# Hydrogen-doped crystals: maximum atomic spin moment and gap between filled and empty levels

Calculations with PBEsol in VASP give the maximum atomic spin moment and gap between filled and empty levels shown here. The set holds 10 hydrogen-doped crystals.

```
crystal	crystal structure	defect	max. spin moment of an atom (μB)	gap between filled and empty levels (eV)
Ti3SiO8	P-4m2	H-doped, cell of 24 atoms	0.3	0.00
SiC	wurtzite	H-doped, cell of 48 atoms	0.3	0.00
K2NiO2	I4/mmm	H-doped, −1% biaxial strain in the (001) plane, cell of 25 atoms	1.2	0.00
ZrO2	P4_2/nmc	H-doped, cell of 24 atoms	0.2	0.00
TaNbO5	P2/m	H-doped, cell of 28 atoms	0.2	0.08
GeO2	P4_12_12	H-doped, cell of 24 atoms	0.2	0.30
SiGeN2O	Cc	H-doped, cell of 30 atoms	0.3	0.46
SiO2	C2/c	H-doped, cell of 24 atoms	0.2	0.65
Si2N2O	Cmc2_1	H-doped, cell of 60 atoms	0.2	0.75
MgAl2O4	Cmcm	H-doped, cell of 70 atoms	0.1	0.81
```

Look at gap between filled and empty levels and maximum atomic spin moment side by side. A larger gap between filled and empty levels usually comes with a smaller maximum atomic spin moment. H-doped SiGeN2O goes against this. Its gap between filled and empty levels is larger than that of H-doped ZrO2, 0.46 eV against 0.00 eV. Yet its maximum atomic spin moment is larger: 0.3 μB against 0.2 μB.